## Computed volume per atom and Fermi velocity of crystals of space group R3m

Here we gather the calculated volume per atom and Fermi velocity of 12 crystals of space group R3m. Every value was obtained with rev-vdW-DF2 using VASP.

```
crystal  volume per atom (Å³)  mean Fermi velocity (×10⁵ m/s)
RuPbN2                 15.828                             2.4
ReTe2                  26.014                             2.5
VGe2Sb                 19.910                             2.4
TiVC                   11.909                             2.6
B2TeC                  12.536                             8.3
HfGeSnC                20.883                             7.1
BePbTeS                23.114                            11.3
BaRuN2                 17.053                             2.7
SiSn2C                 20.336                             7.0
AlCuPBr                20.749                             5.0
AgPNCl                 15.252                             3.8
TaC                    12.941                             3.2
```

- ReTe2 stands out with a volume per atom of 26.014 Å³, the largest in the table, while the volume per atom of TiVC, at 11.909 Å³, is the smallest.
- The volume per atom does not appear to follow the Fermi velocity in any clear way for these crystals.
- Grouping the table in two, the 5 crystals that contain carbon reach a mean volume per atom of 15.721 Å³, and the other crystals one of 19.703 Å³.